Computed density and volume per atom of crystals that contain titanium

This table collects calculated density and volume per atom for 20 crystals that contain titanium. The method throughout is PBEsol, and the program is VASP. Unlike the other columns, the mean atomic mass was not calculated but simply taken from the formula.

<table>
<tr><th>crystal</th><th>mean atomic mass (u)</th><th>density (g/cm³)</th><th>volume per atom (Å³)</th></tr>
<tr><td>Ti3V2N5 (R-3m)</td><td>31.55</td><td>5.852</td><td>8.95</td></tr>
<tr><td>TiPO4 (Cmcm)</td><td>23.81</td><td>3.722</td><td>10.62</td></tr>
<tr><td>TiTa2NbC4 (Cmmm)</td><td>68.84</td><td>10.655</td><td>10.73</td></tr>
<tr><td>Ti2MnFeO6 (R3)</td><td>30.25</td><td>4.868</td><td>10.32</td></tr>
<tr><td>TiNb (P-6m2)</td><td>70.39</td><td>6.765</td><td>17.28</td></tr>
<tr><td>Ti2TaPdSi4 (Pmmm)</td><td>61.93</td><td>7.130</td><td>14.42</td></tr>
<tr><td>TiN (Pm-3m)</td><td>30.94</td><td>4.514</td><td>11.38</td></tr>
<tr><td>HfTiGe2O8 (P-1)</td><td>41.63</td><td>6.667</td><td>10.37</td></tr>
<tr><td>Hf3Ti3N4 (R32)</td><td>73.51</td><td>9.961</td><td>12.25</td></tr>
<tr><td>Ti2NbN3 (Pmmn)</td><td>38.44</td><td>6.568</td><td>9.72</td></tr>
<tr><td>TiNbAl2Co2Pt2 (Pmmm)</td><td>87.85</td><td>10.560</td><td>13.81</td></tr>
<tr><td>TiAlAgPd (F-43m)</td><td>72.28</td><td>7.849</td><td>15.29</td></tr>
<tr><td>TiFeO3 (R3c)</td><td>30.34</td><td>4.984</td><td>10.11</td></tr>
<tr><td>Ti4Al3Mo (Cm)</td><td>46.05</td><td>4.848</td><td>15.77</td></tr>
<tr><td>YTi3N4 (Pm-3m)</td><td>36.07</td><td>5.668</td><td>10.57</td></tr>
<tr><td>CaTiO3 (Amm2)</td><td>27.19</td><td>3.918</td><td>11.52</td></tr>
<tr><td>La2HfTiO7 (Imma)</td><td>56.02</td><td>7.013</td><td>13.26</td></tr>
<tr><td>TiCuSn2O6 (R3)</td><td>44.48</td><td>6.202</td><td>11.91</td></tr>
<tr><td>ZrTi3 (Cu3Au type)</td><td>58.71</td><td>5.420</td><td>17.99</td></tr>
<tr><td>Ti6GaSiB (P-6)</td><td>43.98</td><td>5.003</td><td>14.60</td></tr>
</table>

The density ranges from 3.722 g/cm³ for TiPO4 to 10.655 g/cm³ for TiTa2NbC4. As a rule, crystals with a higher mean atomic mass also have a higher density, though the tendency is not strict. Compare Ti4Al3Mo with Ti3V2N5: the mean atomic mass of Ti4Al3Mo is higher (46.05 u against 31.55 u), while its density is lower (4.848 g/cm³ against 5.852 g/cm³). This runs against the tendency. Ti4Al3Mo has heavier atoms than Ti3V2N5 and is still less dense. The larger volume per atom of Ti4Al3Mo, 15.77 Å³ compared with 8.95 Å³, accounts for this, since density is mean atomic mass divided by volume per atom. Another case that does not follow the tendency involves ZrTi3 and HfTiGe2O8. With 58.71 u, the mean atomic mass of ZrTi3 is higher than the 41.63 u of HfTiGe2O8, while the density of ZrTi3 is lower, 5.420 g/cm³ against 6.667 g/cm³. The lower density of ZrTi3 compared with HfTiGe2O8, despite its heavier atoms, comes from the space each atom occupies: 17.99 Å³ for ZrTi3, against 10.37 Å³ for HfTiGe2O8. Of the crystals listed, 4 contain niobium. Their mean density is 8.637 g/cm³, while that of the others is 5.851 g/cm³.